## Computed lattice parameter c, density, density of states near the Fermi level and Fermi velocity of crystals of space group R3m that contain gold

This table lists the lattice parameter c, density, density of states near the Fermi level and Fermi velocity of 11 crystals of space group R3m that contain gold, as calculated with PBE in GPAW.

\begin{tabular}{lrrrr}
\hline
crystal & c (Å) & density (g/cm³) & DOS within 0.2 eV of the Fermi level (states/eV per atom) & mean Fermi velocity (×10⁵ m/s) \\
\hline
AlAgAu & 19.54 & 10.58 & 0.3 & 9.74 \\
In2Au & 18.99 & 9.48 & 0.4 & 10.65 \\
AuSbTe2 & 21.50 & 8.57 & 0.6 & 8.06 \\
InAuSeS & 19.07 & 8.19 & 0.5 & 5.24 \\
GaAuSeS & 18.78 & 8.10 & 0.4 & 6.08 \\
CoAuSe2 & 19.30 & 7.91 & 0.9 & 3.58 \\
FeAuSe2 & 19.84 & 7.04 & 1.1 & 2.16 \\
InAuSb2 & 22.18 & 7.01 & 0.7 & 5.76 \\
InAuTe2 & 22.41 & 6.81 & 0.2 & 3.96 \\
InAuTeSe & 21.68 & 6.69 & 0.2 & 4.25 \\
ScAuTe2 & 23.38 & 6.04 & 0.4 & 2.38 \\
\hline
\end{tabular}

Where the density is higher, the lattice parameter c tends to be smaller. Compared with GaAuSeS, AlAgAu has the higher density (10.58 g/cm³ against 8.10 g/cm³), yet its lattice parameter c, at 19.54 Å against 18.78 Å, is larger. With 23.38 Å, ScAuTe2 has the largest lattice parameter c listed, while GaAuSeS has the smallest at 18.78 Å. Of the crystals in the table, 4 contain tellurium. Their mean lattice parameter c is 22.24 Å, while the remaining ones average 19.67 Å.